## Calculated maximum zone-centre phonon frequency without LO shift, longitudinal speed of sound, mean nearest-neighbour distance and Young's modulus of crystals of space group Cmmm

The table lists the maximum zone-centre phonon frequency without LO shift, longitudinal speed of sound, mean nearest-neighbour distance and Young's modulus of 12 crystals of space group Cmmm, calculated with PET-OMat-S in UPET 0.3.1.

<table>
<tr><th>crystal</th><th>max. phonon at Γ, no LO shift (cm⁻¹)</th><th>longitudinal speed of sound (km/s)</th><th>mean nearest-neighbour distance (Å)</th><th>Young's modulus (GPa)</th></tr>
<tr><td>In3Ni2Au</td><td>211.0</td><td>3.890</td><td>2.6867</td><td>95</td></tr>
<tr><td>In3Ni2Ag</td><td>214.5</td><td>4.014</td><td>2.6852</td><td>91</td></tr>
<tr><td>In3Ni2Cu</td><td>232.0</td><td>4.245</td><td>2.6405</td><td>105</td></tr>
<tr><td>Al3Sn</td><td>241.2</td><td>4.623</td><td>3.0172</td><td>61</td></tr>
<tr><td>CdCo6Hg2Si3</td><td>365.4</td><td>4.908</td><td>2.4621</td><td>178</td></tr>
<tr><td>Co3Cu</td><td>282.1</td><td>5.695</td><td>2.4963</td><td>211</td></tr>
<tr><td>HfTiCo4Si4</td><td>516.6</td><td>6.394</td><td>2.3525</td><td>227</td></tr>
<tr><td>NbRuO4</td><td>644.4</td><td>7.187</td><td>2.0225</td><td>210</td></tr>
<tr><td>W2MoO9</td><td>934.7</td><td>7.527</td><td>1.9197</td><td>265</td></tr>
<tr><td>ZrCr3N4</td><td>604.2</td><td>7.766</td><td>2.1012</td><td>330</td></tr>
<tr><td>VGeO4</td><td>777.5</td><td>8.472</td><td>1.9230</td><td>300</td></tr>
<tr><td>Ti8CN7</td><td>639.5</td><td>9.661</td><td>2.1221</td><td>410</td></tr>
</table>

The longitudinal speed of sound and the Young's modulus tend to rise together: where the longitudinal speed of sound is higher, the Young's modulus is usually higher. Al3Sn goes against this tendency. Its longitudinal speed of sound is higher than that of In3Ni2Au (4.623 km/s against 3.890 km/s), yet its Young's modulus is lower (61 GPa against 95 GPa).